Computed electron affinity, ionisation energy and minimum direct gap for films that contain titanium

The table below lists the calculated electron affinity, ionisation energy and minimum direct gap of 9 films that contain titanium. All values were obtained with PBE in GPAW 26.7.0 with local orbitals. Before these calculations, the structures had been relaxed with PBEsol.

```
crystal	crystal structure	film	electron affinity (eV)	ionisation energy (eV)	minimum direct gap (eV)
TiS2(110)	I-42d	9.5 Å	5.21	6.40	1.197
TiO2(101)	I4_1/amd	10.5 Å	5.08	7.51	2.881
ZrTiS4(010)	P2_1/m	3.7 Å	4.86	6.23	1.461
HfTiO4(100)	C2	9.7 Å	4.66	7.66	2.994
TiZnO3(10-11)	R-3	8.4 Å	3.97	6.69	2.733
TiSi3C4(11-20)	P3m1	6.3 Å	3.91	4.88	1.046
CaTiO3(001)	Pnma	10.7 Å	3.46	6.16	2.704
Hf2TiO6(010)	–	8 Å, Ti at the surface	2.62	4.86	2.240
Sc2TiSiO7(010)	Cm	4.3 Å	2.17	5.26	3.150
```

As a rule, though not without exceptions, a larger electron affinity goes along with a higher ionisation energy in this set. Compare TiS2(110) with HfTiO4(100). The electron affinity is larger for TiS2(110) (5.21 eV against 4.66 eV), but the ionisation energy of TiS2(110) is lower (6.40 eV against 7.66 eV). The comparison of ZrTiS4(010) with TiZnO3(10-11) departs from the tendency as well, since ZrTiS4(010) has the larger electron affinity, 4.86 eV compared with 3.97 eV, while its ionisation energy is lower, at 6.23 eV against 6.69 eV. The electron affinity of TiZnO3(10-11) (3.97 eV) is close to that of TiSi3C4(11-20) (3.91 eV), whereas their ionisation energy is clearly different (6.69 eV and 4.88 eV).